For 13 crystals that contain sulfur, the density and maximum zone-centre phonon frequency without LO shift were computed with MACE-MPA-0 using MACE, and the results are given in the table.

```
crystal     structure  density (g/cm³)  max. phonon at Γ, no LO shift (cm⁻¹)
Mg4CdS5           R3m            2.581                                 393.5
Mg4ZnS5          I4/m            3.062                                 281.3
Mg5Te4S           R3m            3.448                                 341.6
TaNbS5           Immm            4.084                                 413.4
Ga2S3            R-3c            4.153                                 324.9
Zn4CdS5           R3m            4.159                                 319.6
Ba2TiNbS6       P-3m1            4.253                                 356.3
Zn3SiS           P3m1            4.309                                 258.6
MnCrS2           Imm2            4.403                                 246.0
Zn2Hg2SnS5       Imm2            5.417                                 295.9
Sn5Te2SeS2       I4mm            5.599                                 219.4
In2TeS           R-3m            5.953                                 106.8
Lu3Sb2S         P-3m1            8.810                                 211.4
```

In most cases, a crystal with a higher density than another has the lower maximum zone-centre phonon frequency without LO shift of the two. Against this tendency, the maximum zone-centre phonon frequency without LO shift of Ba2TiNbS6 is higher than that of Mg4ZnS5, 356.3 cm⁻¹ as opposed to 281.3 cm⁻¹, even though Ba2TiNbS6 has the higher density of the two (4.253 g/cm³ as opposed to 3.062 g/cm³). The highest density belongs to Lu3Sb2S (8.810 g/cm³), the lowest to Mg4CdS5 (2.581 g/cm³). Such calculations leave open whether all the crystals listed can be made, and some exist only as theoretical structures.